**Values of formation energy and elastic constant C13 in crystals of space group R-3m that contain selenium**

Using MACE 0.3.16 and MACE-MPA-0, we obtained the formation energy and elastic constant C13 of 11 crystals of space group R-3m that contain selenium, listed in the table that follows.

\begin{tabular}{lrr}
\hline
crystal & formation energy (eV/atom) & C13 (GPa) \\
\hline
MnCdSe2 & -0.4456 & 48 \\
CsTe2Se6 & -0.1403 & 17 \\
MgZnSe2 & -0.8168 & 40 \\
Sn2Se3S & -0.3695 & 16 \\
BeSnSe2 & -0.2671 & 46 \\
HfSn3Se4S4 & -0.6175 & 13 \\
HgPb3Se4 & -0.4362 & 37 \\
Pb5SeS4 & -0.5482 & 38 \\
EuZnSe2 & -1.1628 & 39 \\
ZnPb3Se4 & -0.4967 & 41 \\
Ge7Se5S2 & -0.2092 & 51 \\
\hline
\end{tabular}

In this table, the elastic constant C13 shows no clear dependence on the formation energy. Ge7Se5S2 has the highest elastic constant C13 in the table, at 51 GPa, and HfSn3Se4S4 has the lowest elastic constant C13, at 13 GPa. The mean elastic constant C13 is 25 GPa among the 3 entries that contain tin and 39 GPa among those that do not.